**Films with (010) faces that contain selenium compared by ionisation energy and electron affinity**

Below you will find 8 films with (010) faces that contain selenium, each with its ionisation energy and electron affinity. These numbers were calculated, not measured: the method is PBE0@PBE, and the program is GPAW 26.7.0. Before these calculations, the crystal structures had been relaxed with a different method, r2SCAN.

| crystal | crystal structure | film | ionisation energy (eV) | electron affinity (eV) |
|---|---|---|---|---|
| ZnCd2Te2Se(010) | Imm2 | 6.6 Å | 6.036 | 3.457 |
| Pb3Se2S(010) | Immm | 6.0 Å | 5.181 | 2.499 |
| Lu2Se3(010) | Immm | 5.5 Å | 6.716 | 3.137 |
| TlAgSe(010) | Pnma | 6.9 Å | 5.757 | 3.407 |
| Zn2BeSeS2(010) | Imm2 | 22.2 Å | 6.917 | 2.490 |
| Mg3SnPb2Se6(010) | C2/m | 18.5 Å | 4.615 | 3.126 |
| Al2Se3(010) | Cc | 10.0 Å | 6.939 | 3.478 |
| Ge6TeSe5(010) | Cm | 17.8 Å | 5.384 | 3.803 |

If you compare the ionisation energy with the electron affinity, no clear pattern shows up in this table. The largest electron affinity belongs to Ge6TeSe5(010) (3.803 eV), and the smallest to Zn2BeSeS2(010) (2.490 eV).